Values of density of states near the Fermi level, net spin moment per atom and Fermi velocity are given for 11 crystals of two elements. They were obtained from PBEsol calculations run in CP2K. Structures: relaxed with r2SCAN prior to these calculations. The mean atomic mass is fixed by the formula and does not depend on the calculations.

| crystal | structure | DOS within 0.2 eV of the Fermi level (states/eV per atom) | net moment per atom (μB) | mean atomic mass (u) | mean Fermi velocity (×10⁵ m/s) |
|---|---|---|---|---|---|
| FeB | Cmcm | 0.633 | 0.82 | 33.3 | 3.35 |
| MnFe | CsCl type | 1.176 | 1.70 | 55.4 | 3.11 |
| FeNi | CsCl type | 1.554 | 1.79 | 57.3 | 2.55 |
| FeCo | CsCl type | 0.676 | 2.30 | 57.4 | 3.79 |
| Fe3As | Cu3Au type | 0.680 | 2.02 | 60.6 | 3.80 |
| NbCo | WC type | 1.661 | 0.00 | 75.9 | 2.82 |
| FePd | CsCl type | 1.400 | 1.73 | 81.1 | 2.83 |
| CrTe | NiAs type | 0.447 | 1.98 | 89.8 | 3.94 |
| Ni3Pt | Cu3Au type | 1.553 | 0.65 | 92.8 | 2.64 |
| TaCo | WC type | 1.884 | 0.00 | 119.9 | 2.49 |
| FePt | CsCl type | 1.357 | 1.75 | 125.5 | 3.10 |

A larger net spin moment per atom mostly goes with a higher Fermi velocity in these crystals. An exception is FeNi: its net spin moment per atom is larger than that of FeB (1.79 μB against 0.82 μB), yet its Fermi velocity is lower (2.55 ×10⁵ m/s against 3.35 ×10⁵ m/s). Crystals that contain iron (7 in the table) average 1.73 μB in net spin moment per atom, against 0.66 μB for the others. Values of net spin moment per atom along a group: FeNi 1.79 μB, FePd 1.73 μB, FePt 1.75 μB. The steps down the group do not all change the net spin moment per atom in the same direction.